**Crystals of space group Pnma that contain boron: lattice parameter a and density**

For 8 crystals of space group Pnma that contain boron, the table gives the lattice parameter a and density as calculated with MACE-MPA-0. The calculations were run in MACE 0.3.16. I added the mean atomic mass for comparison. It comes from the formula, not from the calculations.

| crystal | a (Å) | mean atomic mass (u) | density (g/cm³) |
|---|---|---|---|
| TiB | 6.00 | 29.34 | 4.65 |
| BaGaBO4 | 6.59 | 40.27 | 5.10 |
| CrB | 5.51 | 31.40 | 6.23 |
| NiB | 5.45 | 34.75 | 7.27 |
| CoB | 5.11 | 34.87 | 7.46 |
| MnCo2B | 5.40 | 45.90 | 7.90 |
| Co2PdB | 5.51 | 58.77 | 9.23 |
| TaNiB2 | 6.03 | 65.32 | 11.42 |

Knowing the lattice parameter a of one of these crystals doesn't tell you much about its density.